This entry records the Grüneisen parameter and elastic constant C12 of 12 crystals that contain arsenic. The values came from PBEsol calculations run in VASP 6.6.1.

| crystal | structure | Grüneisen parameter at 300 K | C12 (GPa) |
|---|---|---|---|
| MgSiAs2 | I-42d | 0.338 | 46 |
| Al4Sb3As | P3m1 | 0.424 | 39 |
| In4SbAs2P | P-42m | 0.528 | 43 |
| In2AsP | R3m | 0.654 | 42 |
| YCuAs2 | P4/nmm | 1.856 | 62 |
| BaRu2As2 | I4/mmm | 1.277 | 77 |
| In3As2P | I-4m2 | 0.609 | 28 |
| In2AsP | P3m1 | 0.567 | 45 |
| In4AsP3 | P-43m | 0.612 | 50 |
| Ga3InAs4 | P-43m | 0.735 | 46 |
| BAsO4 | I-4 | 0.442 | -12 |
| MoSiAs | P4/nmm | 2.140 | 154 |

The elastic constant C12 ranged from -12 GPa for BAsO4 up to 154 GPa for MoSiAs. The table showed a tendency for the elastic constant C12 to be higher in crystals whose Grüneisen parameter was larger. One case ran the other way: In3As2P, with the larger Grüneisen parameter (0.609 against 0.338 for MgSiAs2), had an elastic constant C12 of 28 GPa, lower than the 46 GPa of MgSiAs2.